We have now completed PET-OMAD-S calculations in UPET for 17 crystals that contain zirconium, and the table below gives the resulting elastic constant C12, Poisson's ratio, elastic constant C33 and density for each of them.

| crystal | structure | C12 (GPa) | Poisson's ratio | C33 (GPa) | density (g/cm³) |
|---|---|---|---|---|---|
| Zr2AlRh4Pb | R-3m | 148.19 | 0.42 | 180.5 | 10.4 |
| Zr2Fe | I4/mcm | 118.93 | 0.40 | 166.5 | 7.4 |
| Zr2AlRh4Bi | R-3m | 146.60 | 0.39 | 168.4 | 10.3 |
| ZrWN | P4/nmm | 233.76 | 0.36 | 187.1 | 11.5 |
| ZrAlC2 | P4/mmm | 116.97 | 0.27 | 341.7 | 5.1 |
| Zr3Hf2N5 | R-3m | 139.43 | 0.26 | 378.9 | 10.0 |
| Zr2HfNbN4 | P-6m2 | 154.70 | 0.26 | 452.6 | 9.4 |
| Zr2VCN2 | I4mm | 185.45 | 0.25 | 513.5 | 6.8 |
| ZrVN | P4/nmm | 167.77 | 0.25 | 387.0 | 6.9 |
| Zr2Nb2CN3 | P4mm | 225.94 | 0.25 | 506.9 | 7.7 |
| ZrTaN2 | P-6 | 175.50 | 0.25 | 555.8 | 10.5 |
| ZrTiN2 | P-6m2 | 146.50 | 0.25 | 510.7 | 6.6 |
| Zr2HfN3 | P-6m2 | 147.29 | 0.24 | 454.7 | 9.6 |
| ZrNb3Al2C2 | P3m1 | 76.31 | 0.22 | 271.4 | 6.2 |
| Zr2Ti2C3N | R-3m | 120.09 | 0.21 | 425.1 | 6.1 |
| ZrBe5 | P6/mmm | 86.55 | 0.16 | 260.0 | 3.7 |
| ZrHfBe10 | P6/mmm | 85.94 | 0.16 | 256.6 | 4.9 |

In most cases, the crystals whose elastic constant C12 is higher are also those whose density is higher. The comparison between Zr2VCN2 and Zr2AlRh4Bi runs the other way. Although the elastic constant C12 of Zr2VCN2 is higher, at 185.45 GPa against 146.60 GPa, its density is lower, at 6.8 g/cm³ against 10.3 g/cm³. Zr2AlRh4Bi and ZrTiN2 have almost the same elastic constant C12 (146.60 GPa and 146.50 GPa), yet their density differs clearly, at 10.3 g/cm³ and 6.6 g/cm³.